# Calculated values: band gap and ionisation energy of films with (001) faces

The table lists band gap and ionisation energy for 17 films with (001) faces. All values were calculated with PBEsol in VASP 6.6.1.

```
crystal	crystal structure	film	band gap (eV)	ionisation energy (eV)
HfTiO4(001)	–	7 Å, O at the surface	3.0	7.20
TiO2(001)	Pnma	9.0 Å	2.6	6.64
TiGeO4(001)	P2_1/c	9.8 Å	2.0	6.83
AgCl(001)	rock salt	13.6 Å	0.8	5.31
BaSrSnO4(001)	–	13 Å, Sr at the surface	2.6	4.58
InAs(001)	Pa-3	11.1 Å	0.3	4.73
SiGe(001)	C2/c	8.3 Å, H-capped	1.4	4.96
Hf3Ta2O10(001)	–	8 Å, Ta at the surface	0.2	3.38
ZrSiO4(001)	I4_1/a	13.1 Å	4.1	7.46
Si(001)	diamond	5.4 Å, H-capped	1.9	5.36
TaInO4(001)	P2/c	10.3 Å	2.7	6.76
MgSnO3(001)	C2/m	6.0 Å	2.1	6.93
Li9BiSb2(001)	Immm	20.8 Å	0.7	3.79
SnO2(001)	Pbcn	5.3 Å	1.0	7.40
La2CdSnO6(001)	P2_1/c	9.0 Å	1.9	5.59
Si3Sn(001)	Cmcm	6.0 Å, H-capped	1.4	4.77
K2MnF4(001)	I4/mmm	13.1 Å	1.0	2.07
```

At 4.1 eV, the band gap of ZrSiO4(001) is the largest here. The band gap of Hf3Ta2O10(001), 0.2 eV, is the smallest. Most pairs of crystals follow one pattern. The one with the larger band gap also has the higher ionisation energy. An exception is BaSrSnO4(001). It has a larger band gap than SnO2(001) (2.6 eV and 1.0 eV), yet a lower ionisation energy (4.58 eV and 7.40 eV). The mean band gap is 2.2 eV for the 10 crystals that contain oxygen and 1.1 eV for the rest.